# Density, density of states near the Fermi level and volume per atom of crystals of space group I4/mmm

Here we look at 8 crystals of space group I4/mmm. For each one, AM05 calculations in VASP gave the density, density of states near the Fermi level and volume per atom shown in the table.

| crystal | density (g/cm³) | DOS within 0.2 eV of the Fermi level (states/eV per atom) | volume per atom (Å³) |
|---|---|---|---|
| Ti3Al4 | 3.74 | 0.8 | 15.95 |
| ScNbSi4 | 4.07 | 0.5 | 17.00 |
| CoPt2Si6 | 7.83 | 0.2 | 14.56 |
| WSi2 | 10.01 | 0.1 | 13.28 |
| AgRu3 | 12.24 | 1.3 | 13.94 |
| W4N3 | 16.95 | 0.7 | 10.88 |
| Au2Pd | 17.11 | 0.3 | 16.18 |
| AuPt3 | 21.13 | 1.4 | 15.36 |

Sorting by volume per atom does not sort the crystals by density in any clear way, so the two seem unrelated in this table. Density is the mean atomic mass divided by the volume per atom. With mass in u and volume in Å³, multiply by 1.6605 to get g/cm³.

For Ti3Al4 the volume per atom is 15.95 Å³ and the density 3.74 g/cm³. For Au2Pd these are 16.18 Å³ and 17.11 g/cm³: nearly the same volume per atom, clearly different density. Start with the extremes: the volume per atom is largest for ScNbSi4, at 17.00 Å³, and smallest for W4N3, at 10.88 Å³.